Band gaps of crystals that contain oxygen

Here we look at 9 crystals that contain oxygen. Their band gaps, given in the table, come from calculations with r2SCAN+D4 carried out in VASP. Before these calculations, the structures were relaxed with PBEsol, a different method. Only the mean atomic mass does not stem from the calculations, since the formula already determines it.

```
crystal            mean atomic mass (u)  band gap (eV)
CsAuO2 (P6_3/mmc)                  90.5            0.0
In2O3 (Ia-3)                       55.5            1.6
AlGaIn2O6 (P-6m2)                  42.2            2.5
La2MgO4 (I4/mmm)                   52.3            2.9
BaO (NiAs type)                    76.7            2.9
In2Si2O7 (C2/m)                    36.2            3.6
Cd3S3O10 (P2_1)                    37.1            4.1
Na2SiO3 (Cmc2_1)                   20.3            4.6
CsAlSiO4 (Pna2_1)                  36.0            5.4
```

The band gap is largest for CsAlSiO4, at 5.4 eV, and smallest for CsAuO2, at 0.0 eV. If we order the crystals by band gap, the mean atomic mass mostly decreases along the list, so a larger band gap tends to come with a lower mean atomic mass.

One exception is BaO compared with AlGaIn2O6. Its band gap of 2.9 eV exceeds the 2.5 eV of AlGaIn2O6, while its mean atomic mass of 76.7 u is higher than the 42.2 u of AlGaIn2O6. For the 3 crystals that contain silicon, the band gap averages 4.5 eV, whereas the remaining crystals have a mean of 2.3 eV.